Listed below are the Poisson's ratio and transverse speed of sound of 10 crystals that contain mercury. The values were calculated with UPET at the PET-OMat-S level.

```
crystal         structure  Poisson's ratio  transverse speed of sound (km/s)
Al4GaHgSe8          F-43m           0.3310                              2.06
MgHgTeSe             Pmm2           0.3390                              1.57
Hg5Te2S3            I-4m2           0.3472                              1.40
Cd5HgTe4Se2          P3m1           0.3362                              1.53
Ag2HgGeTe3Se         Ama2           0.3487                              1.44
HgS           zinc blende           0.3360                              1.55
Zn2HgTe3               P1           0.2952                              1.60
ZnHgTeS               R3m           0.3144                              1.74
Hg2TeS               R-3m           0.3807                              1.21
Zn2HgS3             I-4m2           0.3116                              2.22
```

A higher transverse speed of sound is generally accompanied by a lower Poisson's ratio, although the trend is not strict. An exception is provided by Al4GaHgSe8 and Zn2HgTe3: Al4GaHgSe8 has the higher transverse speed of sound (2.06 km/s against 1.60 km/s), yet its Poisson's ratio is higher (0.3310 against 0.2952).